I ran PBEsol calculations in the unnamed code on 8 crystals of space group Imm2, and the table below collects their isotopically pure lattice thermal conductivity at 300 K and minimum direct gap.

| crystal | lattice thermal conductivity at 300 K, single isotopes (W/(m K)) | minimum direct gap (eV) |
|---|---|---|
| Al2Ga3N5 | 95.8 | 2.4 |
| Ga2InP3 | 46.3 | 1.2 |
| Ga2Se3 | 5.6 | 0.6 |
| Al2Ga3As5 | 28.5 | 1.0 |
| Zn2CdSe3 | 7.8 | 0.9 |
| ZnCd2SeS2 | 10.0 | 1.0 |
| Al2Ga3P5 | 39.1 | 1.5 |
| Al2Ga3Sb5 | 29.2 | 0.5 |

As a rule, the minimum direct gap is larger where the isotopically pure lattice thermal conductivity at 300 K is higher, with some exceptions. I note an exception in Al2Ga3Sb5 and Zn2CdSe3. The isotopically pure lattice thermal conductivity at 300 K is 29.2 W/(m K) for Al2Ga3Sb5 and 7.8 W/(m K) for Zn2CdSe3, and the minimum direct gap is 0.5 eV and 0.9 eV, so the minimum direct gap of Al2Ga3Sb5 is smaller.